Films with (010) faces: minimum direct gap and electron affinity

We calculate the minimum direct gap and electron affinity of 8 films with (010) faces with r2SCAN, using VASP 6.6.1, and collect the results in the table below. The crystal structures used here are relaxed beforehand with PBEsol.

| crystal | crystal structure | film | minimum direct gap (eV) | electron affinity (eV) |
|---|---|---|---|---|
| Al2GaInSb4(010) | Cm | 6.6 Å | 0.43 | 4.759 |
| Si2GeSnC2(010) | Cm | 6.9 Å | 0.61 | 4.561 |
| Sn2Sb2Te5(010) | Cm | 12.4 Å | 0.55 | 4.037 |
| BiSbTe4(010) | C2/m | 4.6 Å | 0.56 | 3.546 |
| Ge3Sn(010) | P2_1/m | 8.2 Å, H-capped | 1.44 | 3.434 |
| La3B3Se2O7(010) | – | 8 Å, Se at the surface | 1.95 | 3.391 |
| ZnPbS2(010) | Cm | 3.7 Å | 2.94 | 2.788 |
| ZrO2(010) | Pnma | 6.0 Å | 5.51 | 2.209 |

In most cases, a larger minimum direct gap goes together with a smaller electron affinity. The tendency does not hold for Si2GeSnC2(010) and Sn2Sb2Te5(010). With 0.61 eV against 0.55 eV, Si2GeSnC2(010) has the larger minimum direct gap, yet its electron affinity (4.561 eV) is larger than that of Sn2Sb2Te5(010) (4.037 eV).

A mean electron affinity of 4.114 eV holds for the 3 crystals that contain antimony, against 3.277 eV for the remaining ones. Of all crystals in the table, Al2GaInSb4(010) has the largest electron affinity (4.759 eV) and ZrO2(010) the smallest (2.209 eV).